# Results for crystals that contain silver: minimum direct gaps

The minimum direct gaps of 12 crystals that contain silver were computed at the MS2 level with VASP 6.6.1. The table below collects the results. All structures used here had been relaxed beforehand with r2SCAN. The mean atomic mass was not a result of the calculations. It followed directly from the formula.

```
crystal	structure	mean atomic mass (u)	minimum direct gap (eV)
NaBeAgF4	P6_3	30.8	2.694
YTi2AgO6	I-42m	38.9	1.702
BeAg2GeS4	I-42m	53.2	1.114
Ag3PS3	R3c	64.4	1.973
HfBeAg2S4	I-42m	66.4	2.072
Ag3AsS3	R3c	70.7	1.777
Ag6SbPS6	R3	70.9	1.758
GaAgSe2	P3m1	83.9	0.461
Ag3BiS3	R3c	89.8	1.471
Ag6SbPSe6	R3	91.0	1.367
InAgSe2	I-42d	95.2	0.243
Ag6SbPTe6	R3m	111.8	0.664
```

Crystals with a higher mean atomic mass mostly had a smaller minimum direct gap. Ag6SbPS6 and BeAg2GeS4 did not follow this tendency. Ag6SbPS6 had the higher mean atomic mass of the two (70.9 u against 53.2 u), but its minimum direct gap of 1.758 eV was larger than the 1.114 eV of BeAg2GeS4.